### The mean nearest-neighbour distance and surface energy of films with (10-10) faces

Using LAMMPS 22 Jul 2025, the mean nearest-neighbour distance and surface energy of 17 films with (10-10) faces were calculated with EAM. The results are set out in the table below.

```
crystal,crystal structure,film,mean nearest-neighbour distance (Å),surface energy (J/m²)
Ti(10-10),hcp,12.7 Å,2.8871,1.4
ZrTi2(10-10),P6/mmm,16.1 Å,2.8202,1.4
AgAu(10-10),R-3m,5.9 Å,2.7542,1.1
TaW2(10-10),P-3m1,15.8 Å,2.7331,2.8
Pd(10-10),hcp,9.6 Å,2.6910,1.6
WMo2(10-10),CdI2 type,11.5 Å,2.6896,2.6
Ru(10-10),hcp,9.3 Å,2.6490,2.9
TaCu(10-10),R-3m,5.6 Å,2.5751,2.0
Al2Cu(10-10),CdI2 type,9.8 Å,2.5343,1.2
CoPt(10-10),R-3m,3.8 Å,2.5289,2.7
CuPt(10-10),R-3m,3.9 Å,2.5285,2.7
Cu(10-10),P6_3/mmc,4.5 Å,2.5073,1.6
Ni2Cu7(10-10),P-31m,3.7 Å,2.4919,2.5
Cu5W(10-10),P6_322,11.6 Å,2.4875,2.0
Ni(10-10),hcp,10.8 Å,2.4781,1.9
FeNi(10-10),R-3m,5.8 Å,2.4478,1.8
AlNi(10-10),R-3m,7.0 Å,2.4362,1.8
```

Looking down the column for mean nearest-neighbour distance, we find the largest value for Ti(10-10) (2.8871 Å) and the smallest for AlNi(10-10) (2.4362 Å). In this table, surface energy and mean nearest-neighbour distance show no clear relation to each other.